Crystals that contain rubidium: effective electron mass, formation energy and effective hole mass

Logged here are 7 crystals that contain rubidium with their effective electron mass, formation energy and effective hole mass, computed at the PBE level using Quantum ESPRESSO 7.5. The mean atomic mass given in the table is simply taken from the formula of each crystal.

| crystal | electron mass (mₑ) | formation energy (eV/atom) | mean atomic mass (u) | hole mass (mₑ) |
|---|---|---|---|---|
| RbLiH2 (P4/mmm) | 0.593 | 0.0051 | 24 | 0.72 |
| CsRbKScH6 (F-43m) | 0.839 | −0.2935 | 31 | 1.32 |
| Rb2WO4 (spinel) | 0.662 | −2.1378 | 60 | 3.36 |
| RbLaHf2O6 (Amm2) | 0.728 | −3.2567 | 68 | 1.38 |
| Rb4Br3Cl (Pm-3m) | 0.400 | −1.8781 | 77 | 1.59 |
| RbLiCu2Te2 (P-3m1) | 0.150 | −0.5422 | 79 | 0.23 |
| CsRbLi4I6 (C2/m) | 0.321 | −1.4175 | 84 | 0.76 |

The formation energy is highest for RbLiH2 (0.0051 eV/atom) and lowest for RbLaHf2O6 (−3.2567 eV/atom). Taken across the table, the crystals with the larger effective hole mass mostly show the lower formation energy. Compare RbLiH2 and RbLiCu2Te2. Although RbLiH2 has the larger effective hole mass (0.72 mₑ, with 0.23 mₑ for RbLiCu2Te2), its formation energy is higher, at 0.0051 eV/atom against −0.5422 eV/atom. Averaged over the 3 crystals that contain lithium, the formation energy is −0.6515 eV/atom. For the remainder the average is −1.8915 eV/atom.

Not all of these crystals need exist outside calculations. Some are purely hypothetical, and these results say nothing about whether they can be made.